Below are 8 crystals of space group P-3m1 that contain oxygen. Their volume per atom and density come from CHGNet 0.3.0+D3(BJ) calculations carried out in the chgnet package. Unlike the other columns, the mean atomic mass comes directly from the formula, not from the calculations.

| crystal | mean atomic mass (u) | volume per atom (Å³) | density (g/cm³) |
|---|---|---|---|
| Ce2ZrO6 | 51.9 | 12.6 | 6.82 |
| Ce2HfO6 | 61.6 | 12.5 | 8.21 |
| Ce2SnO6 | 55.0 | 12.7 | 7.21 |
| Gd2O3 | 72.5 | 14.2 | 8.51 |
| CaH2O2 | 14.8 | 10.6 | 2.33 |
| La2O3 | 65.2 | 16.3 | 6.64 |
| Ca2NiPtO6 | 43.0 | 11.9 | 5.99 |
| Ce2TiO6 | 47.1 | 12.0 | 6.51 |

The largest volume per atom belongs to La2O3, at 16.3 Å³. The smallest belongs to CaH2O2, at 10.6 Å³. A higher mean atomic mass tends to go with a larger volume per atom in this table. For Ce2HfO6 and Ce2ZrO6, the mean atomic mass is 61.6 u and 51.9 u, and the volume per atom is 12.5 Å³ and 12.6 Å³. Here the crystal with the higher mean atomic mass has the smaller volume per atom, against the tendency. Along Ce2TiO6 12.0 Å³, Ce2ZrO6 12.6 Å³, Ce2HfO6 12.5 Å³, where one element is replaced by the next in its group, the volume per atom follows no steady direction.